# Data brief: densities of states near the Fermi level of crystals of three elements

Using VASP, r2SCAN+rVV10 calculations were carried out for 13 crystals of three elements. The table holds their calculated densities of states near the Fermi level. Structure relaxation had been done earlier with LDA. The mean atomic mass column followed directly from each formula and was not calculated.

| crystal | DOS within 0.2 eV of the Fermi level (states/eV per atom) | mean atomic mass (u) |
|---|---|---|
| Ni4Si3Ge (Pm) | 0.2 | 49.0 |
| BaFe2S4 (I4/m) | 0.6 | 53.9 |
| NaMoS3 (cubic perovskite) | 0.5 | 43.0 |
| CrCoAs (P4/nmm) | 0.9 | 62.0 |
| InBP2 (R3m) | 0.1 | 46.9 |
| Pd4Si3Ge (Pm) | 0.3 | 72.8 |
| MgGa5P4 (R3m) | 0.3 | 49.7 |
| Mg4Bi2Se (P4/mmm) | 0.4 | 84.9 |
| MnCrAl2 (Heusler) | 0.4 | 40.2 |
| CoNiSn4 (R-3m) | 0.3 | 98.7 |
| GaIn3Bi4 (P-43m) | 0.0 | 156.3 |
| Ga5CdP4 (R3m) | 0.2 | 58.5 |
| InPt2As (Pmn2_1) | 0.3 | 145.0 |

The density of states near the Fermi level and the mean atomic mass showed no evident connection across these crystals. Across the table, the density of states near the Fermi level ranged from 0.0 states/eV per atom for GaIn3Bi4 to 0.9 states/eV per atom for CrCoAs. For the 3 entries that contain indium, the mean density of states near the Fermi level came to 0.1 states/eV per atom. For the others it came to 0.4 states/eV per atom.